Computed band gaps in crystals of three elements

For 9 crystals of three elements, the band gaps were calculated with PBEsol, using the unnamed code. The values are collected below. The column for mean atomic mass is taken from the formula alone.

\begin{tabular}{lrrr}
\hline
crystal & structure & mean atomic mass (u) & band gap (eV) \\
\hline
LiBH4 & P6\_3mc & 4 & 6.58 \\
K2CO3 & C2/c & 23 & 3.92 \\
SrSnO3 & I4/mcm & 51 & 1.88 \\
Sc2CoO4 & I-4 & 30 & 0.53 \\
SrZn2As2 & P-3m1 & 74 & 0.33 \\
Sr2BiSb2 & Immm & 126 & 0.00 \\
CdGeAs2 & P-4m2 & 84 & 0.00 \\
YbAl2Ni & Cmcm & 71 & 0.00 \\
Ga8Sb3P5 & I-4m2 & 67 & 0.00 \\
\hline
\end{tabular}

Crystals with a higher mean atomic mass mostly have a smaller band gap, though not in every case. This does not hold for SrZn2As2 against Ga8Sb3P5. With 74 u its mean atomic mass is higher than the 67 u of Ga8Sb3P5, but its band gap is larger: 0.33 eV compared with 0.00 eV.